Point defects in crystals that contain hafnium: distance to the site's neighbours and change in volume per atom

Below are distance to the site's neighbours and change in volume per atom of 12 point defects in crystals that contain hafnium. We calculated them with MACE at the MACE-MPA-0 level.

| crystal | crystal structure | defect | mean distance to neighbours (Å) | change in volume (%) |
|---|---|---|---|---|
| HfTiSn2S8 | C2/m | 12.5% N | 2.1363 | −5.7 |
| Hf2Ti3N5 | C2/m | C-doped, cell of 30 atoms | 2.1582 | 0.1 |
| Hf3Ge2 | P4/mbm | Y-doped, cell of 30 atoms | 2.8375 | 1.4 |
| HfSnS4 | Imma | Bi-doped, cell of 24 atoms | 2.7815 | 3.0 |
| Hf2Ti2CN3 | P4/mmm | O-doped, cell of 32 atoms | 2.3324 | 0.6 |
| HfTaSi | Fmmm | 12.5% Nb | 3.0994 | 0.1 |
| HfTiC | R3m | 8.33% P, +0.5% biaxial strain in the (0001) plane | 2.4269 | 0.3 |
| HfC | rock salt | Sc-doped, cell of 32 atoms | 2.3510 | 0.3 |
| HfTiGe2O8 | Cmmm | Ta-doped, cell of 24 atoms | 2.0061 | 3.1 |
| HfTiNO | R3m | 25% F | 2.4187 | 2.3 |
| Zr2HfCrN4 | R3m | Mo-doped, cell of 32 atoms | 2.2069 | 1.2 |
| Hf2TiN3 | P2_1/m | 25% Zr | 2.2955 | 0.7 |

We see no clear pattern between distance to the site's neighbours and change in volume per atom in this set. The 7 crystals that contain titanium have a mean distance to the site's neighbours of 2.2534 Å. The others average 2.6553 Å. Compare HfTiSn2S8 with 12.5% N and C-doped Hf2Ti3N5. The distance to the site's neighbours is almost equal (2.1363 Å and 2.1582 Å). The change in volume per atom is clearly different (−5.7 % and 0.1 %).